Table of calculated mean nearest-neighbour distance and work function for films with (110) faces

The table below lists the mean nearest-neighbour distance and work function of 17 films with (110) faces, calculated at the PBE level with VASP 6.6.1.

| crystal | crystal structure | film | mean nearest-neighbour distance (Å) | work function (eV) |
|---|---|---|---|---|
| NiRu(110) | – | 9 Å, Ru at the surface | 2.53 | 4.843 |
| Nb(110) | bcc | 11.7 Å | 2.80 | 4.537 |
| YZn2Cu3(110) | – | 7 Å, Zn at the surface | 2.71 | 4.129 |
| Ta2NbSiC2(110) | I4mm | 4.4 Å | 2.16 | 4.260 |
| FeNi2(110) | I4/mmm | 5.3 Å | 2.47 | 4.699 |
| AlRu(110) | – | 8 Å, Al at the surface | 2.59 | 4.681 |
| TiN(110) | rock salt | 10.5 Å | 2.06 | 3.144 |
| Mg6Si5Pb4(110) | – | 11 Å, Pb at the surface | 2.75 | 3.403 |
| NiPdGe2(110) | Pmm2 | 7.3 Å | 2.46 | 4.641 |
| KHg2(110) | Imma | 9.0 Å | 3.30 | 2.782 |
| ScN(110) | rock salt | 11.2 Å | 2.17 | 3.173 |
| Nb3Al8(110) | C2/m | 3.5 Å | 2.66 | 4.205 |
| Sn(110) | I4_1/amd | 10.5 Å | 3.01 | 4.178 |
| Fe2CoNi(110) | P4/mmm | 7.2 Å | 2.46 | 4.604 |
| MoSO(110) | half-Heusler | 5.9 Å | 2.18 | 4.477 |
| Nb2W3(110) | – | 11 Å, Nb at the surface | 2.75 | 4.561 |
| Al2Ru(110) | I4/mmm | 17.8 Å | 2.57 | 4.383 |

The data do not reveal a clear dependence of the work function on the mean nearest-neighbour distance.